# Worked example on films that contain oxygen: ionisation energy and electron affinity

Using CP2K with PBEsol, the ionisation energy and electron affinity were calculated for each of 11 films that contain oxygen, and the table records the results. All crystal structures had been relaxed beforehand with r2SCAN.

```
crystal	crystal structure	film	ionisation energy (eV)	electron affinity (eV)
Hf2N2O(100)	C2/m	17.7 Å	4.875	2.93
Li5AlO4(010)	Pmmn	12.8 Å	4.906	1.59
Ag2O(111)	Pn-3m	10.9 Å	5.121	4.82
MgHf2O5(001)	Cmcm	5.2 Å	5.482	2.20
Sr2ZrTiO6(100)	I4/m	5.6 Å	5.495	1.92
Li2MgZrO4(100)	I-4m2	4.2 Å	5.502	1.45
MgZnO2(11-20)	R3m	6.5 Å	5.579	3.72
TaCrO4(110)	I4_1md	4.6 Å	5.912	5.04
LiBO2(010)	P2_1/c	10.9 Å	6.463	1.13
HfO2(110)	I4_1/amd	5.6 Å	6.740	2.80
NbVO5(010)	Cm	3.7 Å	6.994	4.73
```

Comparing the columns for ionisation energy and electron affinity revealed no clear tendency in either direction.